# Calculated ionisation energy, electron affinity and band gap of sheets that contain selenium

Using PBEsol as implemented in Quantum ESPRESSO 7.5, the ionisation energy, electron affinity and band gap of 8 sheets that contain selenium were calculated. The results are shown below.

| crystal | ionisation energy (eV) | electron affinity (eV) | band gap (eV) |
|---|---|---|---|
| HfSn2Se6 | 5.8 | 5.576 | 0.2 |
| Zr3TiSe4S4 | 5.6 | 5.443 | 0.1 |
| Zr4TeSe3S4 | 5.5 | 5.225 | 0.3 |
| Hf4TeSe3S4 | 5.3 | 4.979 | 0.3 |
| MgIn2Se4 | 5.3 | 4.550 | 0.7 |
| InSb2Se4Br | 5.6 | 4.437 | 1.2 |
| W3MoSe8 | 5.2 | 3.600 | 1.6 |
| Sn4TeSe3 | 4.1 | 3.505 | 0.6 |

Among these crystals, W3MoSe8 has the largest band gap, at 1.6 eV, and Zr3TiSe4S4 the smallest, at 0.1 eV. Taken as a whole, the table shows a tendency for the band gap to be smaller in crystals whose electron affinity is larger. For InSb2Se4Br (electron affinity 4.437 eV, band gap 1.2 eV) and Sn4TeSe3 (electron affinity 3.505 eV, band gap 0.6 eV), the tendency fails: the larger electron affinity belongs to InSb2Se4Br, yet its band gap is larger.